Tin-doped crystals: density of states near the Fermi level, change in volume per atom and substitution energy

I calculated the density of states near the Fermi level, change in volume per atom and substitution energy of 13 tin-doped crystals with PBEsol, using the unnamed plane-wave code, and the table lists the results.

| crystal | crystal structure | defect | DOS within 0.4 eV of the Fermi level (states/eV per atom) | change in volume (%) | substitution energy (eV) |
|---|---|---|---|---|---|
| In4BSb3As2 | R3m | Sn-doped, cell of 30 atoms | 0.15 | 0.63 | 0.36 |
| GaCuSe2 | P3m1 | Sn-doped, cell of 36 atoms | 0.16 | 0.90 | 0.64 |
| Th2SbN2 | I4/mmm | Sn-doped, −2% biaxial strain in the (001) plane, cell of 25 atoms | 0.30 | 0.84 | 0.73 |
| AlAs | NiAs type | Sn-doped, cell of 36 atoms | 0.22 | 1.90 | 0.97 |
| La2MgZn3Al4 | P-4m2 | Sn-doped, cell of 30 atoms | 0.33 | 1.16 | -0.03 |
| Ti3SeS2 | Cm | Sn-doped, cell of 36 atoms | 0.39 | 2.72 | 4.58 |
| Ba2MgGa7 | P-4m2 | Sn-doped, cell of 40 atoms | 0.29 | 0.58 | -0.21 |
| Ti2GaN | P6_3/mmc | Sn-doped, cell of 32 atoms | 0.44 | 1.24 | 0.28 |
| Ti2CuSb3 | P-4m2 | Sn-doped, cell of 24 atoms | 0.75 | 0.20 | 0.58 |
| Cu3SbSe4 | I-42m | Sn-doped, cell of 32 atoms | 0.39 | -0.39 | -0.90 |
| TiNb2Mo4 | Fmm2 | Sn-doped, cell of 28 atoms | 0.78 | 0.71 | -0.21 |
| HfSi2 | Cmcm | Sn-doped, cell of 30 atoms | 0.27 | 1.89 | 0.91 |
| BaMg2Ge2 | I4/mmm | Sn-doped, cell of 25 atoms | 0.40 | 0.83 | 0.44 |

The substitution energy ranges from -0.90 eV for Sn-doped Cu3SbSe4 to 4.58 eV for Sn-doped Ti3SeS2. Where one crystal has a larger change in volume per atom than another, its substitution energy is usually higher too. Compare Sn-doped La2MgZn3Al4 and Sn-doped Ti2CuSb3. Although the change in volume per atom of Sn-doped La2MgZn3Al4 (1.16 %) is larger than that of Sn-doped Ti2CuSb3 (0.20 %), the substitution energy of Sn-doped La2MgZn3Al4 (-0.03 eV) is lower than that of Sn-doped Ti2CuSb3 (0.58 eV).

All defects here are neutral. Their energies refer to atoms exchanged with the pure elements.